### Crystals of space group P3m1: mean nearest-neighbour distance and density

For 7 crystals of space group P3m1, mean nearest-neighbour distance and density were calculated with SevenNet 0.13.0 at the SevenNet-l3i5 level, and the results are collected below. As for the mean atomic mass, it is given by the formula rather than computed.

| crystal | mean nearest-neighbour distance (Å) | mean atomic mass (u) | density (g/cm³) |
|---|---|---|---|
| AlGaInP3 | 2.401 | 51 | 3.740 |
| Zr3Si5C8 | 1.950 | 32 | 4.137 |
| Si3Ge4C | 2.251 | 48 | 4.142 |
| Mg5Hg3SeS7 | 2.506 | 64 | 4.254 |
| In3As2N | 2.424 | 85 | 5.770 |
| RuMo3CN3 | 2.122 | 55 | 8.777 |
| CoAg | 2.583 | 83 | 9.610 |

Looking across the table, mean atomic mass and mean nearest-neighbour distance tend to rise together, although the trend is not strict. Against this trend, In3As2N has a higher mean atomic mass than Mg5Hg3SeS7 (85 u and 64 u), but its mean nearest-neighbour distance of 2.424 Å is smaller than the 2.506 Å of Mg5Hg3SeS7. The largest mean nearest-neighbour distance in the table belongs to CoAg, at 2.583 Å, and the smallest to Zr3Si5C8, at 1.950 Å.